### Crystals that contain silicon, densities

For 14 crystals that contain silicon I calculated the densities with LDA, running the calculations in SIESTA 5.4.2. The table lists the results. The column with the mean atomic mass comes from the formulas, not from the calculations.

| crystal | structure | density (g/cm³) | mean atomic mass (u) |
|---|---|---|---|
| ScNbSi2O8 | I-4m2 | 4.410 | 26.84 |
| CaSi2 | P4_332 | 2.601 | 32.08 |
| SiGe5N8 | Pm | 4.987 | 35.95 |
| Si6SnC | P-42m | 3.384 | 37.40 |
| NiSi | Pmmn | 6.531 | 43.39 |
| HfSi6Ge3C4 | R3m | 5.129 | 43.78 |
| Hf3Si3N8 | Imm2 | 7.984 | 52.27 |
| ZrSi | NiAs type | 5.039 | 59.65 |
| NiPdSiGe | Pm | 8.072 | 66.46 |
| CoPtSi2 | Pmc2_1 | 10.017 | 77.55 |
| WMoSi2Ge2 | Aem2 | 9.531 | 80.20 |
| Ru6SiGe2 | P-6 | 10.495 | 86.64 |
| WSiGe | P4mm | 11.287 | 94.85 |
| Ag3Pt3Si2 | Pmmm | 13.539 | 120.63 |

In this table Ag3Pt3Si2 reaches the highest density, 13.539 g/cm³, while CaSi2 has the lowest density, 2.601 g/cm³. Most crystals with a higher density also come out with a higher mean atomic mass. Against this tendency, the mean atomic mass of NiSi (43.39 u) is lower than that of ZrSi (59.65 u), although NiSi has a higher density (6.531 g/cm³ against 5.039 g/cm³). The larger volume per atom of ZrSi explains why it is less dense than NiSi despite its heavier atoms. It is 19.657 Å³, while that of NiSi is 11.032 Å³. Because density is mean atomic mass divided by volume per atom, this is the whole reason.